Listed below are the estimated Vickers hardness, volume per atom, bulk modulus and Debye temperature of 10 crystals that contain germanium, as calculated in VASP with PBEsol.

| crystal | structure | estimated Vickers hardness (GPa) | volume per atom (Å³) | bulk modulus (GPa) | elastic Debye temperature (K) |
|---|---|---|---|---|---|
| SiGe2Sn | Pmm2 | 6.11 | 24.80 | 63.6 | 325.6 |
| GeSn2N4 | P2_1/m | 6.27 | 15.15 | 135.0 | 364.6 |
| Si3Ge2Sn | P3m1 | 7.22 | 23.06 | 72.2 | 392.0 |
| AlGeP | P3m1 | 7.08 | 21.30 | 79.8 | 443.5 |
| GeSn5C6 | P31m | 14.72 | 15.17 | 142.3 | 506.4 |
| Si10GeSn | Pm | 8.40 | 21.28 | 84.2 | 506.6 |
| Si3Ge | Cmcm | 8.97 | 20.64 | 87.4 | 521.2 |
| Si3Ge | R3m | 9.02 | 20.64 | 87.8 | 522.1 |
| Ge5SnN8 | I-4 | 12.70 | 11.86 | 168.8 | 547.9 |
| Si7Ge | P-43m | 9.10 | 20.41 | 90.5 | 565.5 |

As a general tendency, rather than a rule, the crystals with a higher bulk modulus are those with a smaller volume per atom. Compared with GeSn2N4, GeSn5C6 has the higher bulk modulus (142.3 GPa against 135.0 GPa) and nevertheless the larger volume per atom (15.17 Å³ against 15.15 Å³), contrary to the tendency. Separating the 6 crystals that contain silicon from the remainder gives mean values of the bulk modulus of 81.0 GPa and 131.5 GPa, respectively. Of the crystals in the table, Ge5SnN8 has the highest bulk modulus (168.8 GPa) and SiGe2Sn the lowest (63.6 GPa).